### The maximum gap near the Fermi level and maximum atomic spin moment of point defects in crystals that contain lithium

For this report, the maximum gap near the Fermi level and maximum atomic spin moment of 7 point defects in crystals that contain lithium were calculated with LDA using SIESTA 5.4.2, and the results are collected in the following table. Before these calculations, the structures of the crystals had been relaxed with a different method, PBE.

```
crystal     crystal structure                                                               defect  max. gap near the Fermi level (eV)  max. spin moment of an atom (μB)
Li2ZnSnSe4                I-4                                           Fe-doped, cell of 32 atoms                               0.666                               3.3
LiC                      Immm                                   Li-on-C antisite, cell of 32 atoms                               1.421                               0.8
Li2HgI4                 P-42m                                         Hg vacancy, cell of 27 atoms                               2.073                               0.5
LiF                    I4/mmm  Zn-doped, +0.5% biaxial strain in the (001) plane, cell of 32 atoms                               5.320                               0.4
LiSiNO                 Pca2_1                                          N vacancy, cell of 31 atoms                               2.153                               0.3
LiTa2AgO6                  R3                           Ta vacancy (site 2 of 2), cell of 39 atoms                               2.038                               0.3
Li6ZnO4              P4_2/nmc                                     H interstitial, cell of 45 atoms                               2.945                               0.2
```

The maximum gap near the Fermi level and the maximum atomic spin moment appear to be inversely linked, since a larger maximum gap near the Fermi level generally comes with a smaller maximum atomic spin moment in this set. An example that breaks the trend is Zn-doped LiF, whose maximum gap near the Fermi level of 5.320 eV is larger than the 2.153 eV of the N vacancy in LiSiNO, but whose maximum atomic spin moment of 0.4 μB is larger than the 0.3 μB of the N vacancy in LiSiNO. Of all the crystals in the table, Zn-doped LiF has the largest maximum gap near the Fermi level at 5.320 eV, while Fe-doped Li2ZnSnSe4 has the smallest maximum gap near the Fermi level at 0.666 eV.